Debye temperature and density of crystals that contain carbon

The table below lists 9 crystals that contain carbon with their Debye temperature and density. All values were calculated with PET-OMat-S in UPET 0.3.1.

\begin{tabular}{lrrr}
\hline
crystal & structure & elastic Debye temperature (K) & density (g/cm³) \\
\hline
Ti2Mo2CN3 & P3m1 & 753.23 & 7.06 \\
Al3Ga5C6 & Pm & 637.18 & 4.86 \\
Zr2NbCN2 & P3m1 & 631.76 & 7.29 \\
TaVC2 & P3m1 & 381.72 & 8.44 \\
Si8GeSnC2 & Cm & 490.09 & 3.44 \\
SiC & zinc blende & 1142.88 & 3.18 \\
CdNi3C & Pm-3m & 393.55 & 8.71 \\
HfVSiC & R3m & 356.85 & 8.21 \\
GePb5C4 & Imm2 & 256.10 & 8.93 \\
\hline
\end{tabular}

Looking at the density column, the values range from 3.18 g/cm³ for SiC up to 8.93 g/cm³ for GePb5C4. Crystals with a higher Debye temperature mostly have a lower density. An exception: Ti2Mo2CN3 has a Debye temperature of 753.23 K and Si8GeSnC2 one of 490.09 K, so the Debye temperature of Ti2Mo2CN3 is higher. Even so, the density of Ti2Mo2CN3 (7.06 g/cm³) is higher than that of Si8GeSnC2 (3.44 g/cm³). Compare CdNi3C with HfVSiC as well: with 393.55 K against 356.85 K, CdNi3C has the higher Debye temperature, but with 8.71 g/cm³ against 8.21 g/cm³, its density is higher. The 3 crystals that contain silicon have a mean density of 4.94 g/cm³, while the others average 7.55 g/cm³. Compare Al3Ga5C6 and Zr2NbCN2: with a Debye temperature of 637.18 K and 631.76 K, they are very close, yet the density is 4.86 g/cm³ for one and 7.29 g/cm³ for the other.